### Computed change in volume per atom and density of states near the Fermi level for point defects in crystals that contain nitrogen

Using VASP with PBE, I obtained the change in volume per atom and density of states near the Fermi level of 11 point defects in crystals that contain nitrogen, listed in the table below.

```json
[
  {"crystal": "AlGaAsN", "crystal structure": "Pmm2", "defect": "12.5% C", "change in volume (%)": 0.41, "DOS within 0.4 eV of the Fermi level (states/eV per atom)": 0.174},
  {"crystal": "Ti5CN4", "crystal structure": "R-3m", "defect": "8.33% O", "change in volume (%)": 0.49, "DOS within 0.4 eV of the Fermi level (states/eV per atom)": 0.389},
  {"crystal": "Ta3WN4", "crystal structure": "P-6m2", "defect": "25% O", "change in volume (%)": 9.40, "DOS within 0.4 eV of the Fermi level (states/eV per atom)": 0.292},
  {"crystal": "Zr2CN", "crystal structure": "P4/mmm", "defect": "16.7% Hf", "change in volume (%)": -0.70, "DOS within 0.4 eV of the Fermi level (states/eV per atom)": 0.255},
  {"crystal": "ZrTiN2", "crystal structure": "C2/m", "defect": "25% Nb", "change in volume (%)": -1.79, "DOS within 0.4 eV of the Fermi level (states/eV per atom)": 0.404},
  {"crystal": "ZrTi2N3", "crystal structure": "P-3m1", "defect": "Nb-doped, cell of 24 atoms", "change in volume (%)": 0.95, "DOS within 0.4 eV of the Fermi level (states/eV per atom)": 0.390},
  {"crystal": "WMoN2", "crystal structure": "P3m1", "defect": "Hf-doped, cell of 32 atoms", "change in volume (%)": 0.89, "DOS within 0.4 eV of the Fermi level (states/eV per atom)": 0.435},
  {"crystal": "Al3AsN2", "crystal structure": "Imm2", "defect": "Te-doped, cell of 30 atoms", "change in volume (%)": 1.51, "DOS within 0.4 eV of the Fermi level (states/eV per atom)": 0.120},
  {"crystal": "GaInAsN", "crystal structure": "P3m1", "defect": "Si-doped, cell of 36 atoms", "change in volume (%)": -0.80, "DOS within 0.4 eV of the Fermi level (states/eV per atom)": 0.264},
  {"crystal": "TiMoN2", "crystal structure": "P3m1", "defect": "6.25% P", "change in volume (%)": 3.27, "DOS within 0.4 eV of the Fermi level (states/eV per atom)": 0.519},
  {"crystal": "B2AsN", "crystal structure": "C2/m", "defect": "12.5% C", "change in volume (%)": -1.16, "DOS within 0.4 eV of the Fermi level (states/eV per atom)": 0.155}
]
```

I obtain the largest change in volume per atom for Ta3WN4 with 25% O, with 9.40 %, and the smallest for ZrTiN2 with 25% Nb, with -1.79 %. The densities of states near the Fermi level show no clear dependence on the changes in volume per atom in this table.